**Computed band gaps of selected crystals with the wurtzite structure**

For 8 crystals with the wurtzite structure, the table lists band gaps as calculated at the PBE+D3(BJ) level in CP2K 2026.2. I took the structures from an earlier relaxation at the PBEsol level. Note on the table: the mean atomic mass is taken from the formula and is not a calculated quantity.

```
crystal	band gap (eV)	mean atomic mass (u)
AlN	4.194	20
SiC	2.344	20
ZnS	2.237	49
AlP	2.075	29
AlAs	1.728	51
ZnSe	1.354	72
ZnTe	1.320	96
CuCl	0.521	49
```

At the top end of band gap is AlN with 4.194 eV. At the bottom end is CuCl with 0.521 eV. Where the mean atomic mass is higher, the band gap tends to be smaller. ZnSe and CuCl go against this: ZnSe has the higher mean atomic mass of the two (72 u against 49 u), yet its band gap is larger (1.354 eV against 0.521 eV). Mean band gap: 2.666 eV for the 3 crystals that contain aluminium, 1.555 eV for the rest.